## Results for crystals of space group I-4: effective electron mass and band gap

Below are 8 crystals of space group I-4 with their effective electron mass and band gap. The values come from calculations with PBE, run in GPAW 26.7.0. The crystal structures used here were relaxed beforehand with PBEsol. The mean atomic mass needs no calculation. The formula alone fixes it.

\begin{tabular}{lrrr}
\hline
crystal & electron mass (mₑ) & band gap (eV) & mean atomic mass (u) \\
\hline
ZrSi4C5 & 0.860 & 1.83 & 26.36 \\
HfSi4GeN8 & 0.511 & 2.55 & 33.97 \\
SiGe5N8 & 0.259 & 2.32 & 35.95 \\
Si4PbC5 & 0.349 & 1.93 & 37.96 \\
Ga4InN5 & 0.126 & 1.28 & 46.37 \\
VGaCu2Se4 & 1.415 & 0.39 & 70.46 \\
ZrSnSe4 & 0.682 & 0.80 & 87.64 \\
HfSnSe4 & 0.595 & 0.85 & 102.18 \\
\hline
\end{tabular}

In general, the larger the band gap, the lower the mean atomic mass. Not every pair fits. For SiGe5N8 the band gap is 2.32 eV, for ZrSi4C5 it is 1.83 eV, so SiGe5N8 has the larger band gap. Its mean atomic mass, 35.95 u, is still higher than that of ZrSi4C5, 26.36 u. HfSnSe4 against VGaCu2Se4 is a further exception. For HfSnSe4 the band gap is 0.85 eV, for VGaCu2Se4 it is 0.39 eV, so HfSnSe4 has the larger band gap. The mean atomic mass of HfSnSe4 is 102.18 u, which is higher than 70.46 u. HfSi4GeN8 has the largest band gap in the table, 2.55 eV. VGaCu2Se4 has the smallest band gap, 0.39 eV. The mean band gap is 2.16 eV for the 4 crystals that contain silicon and 0.83 eV for the rest.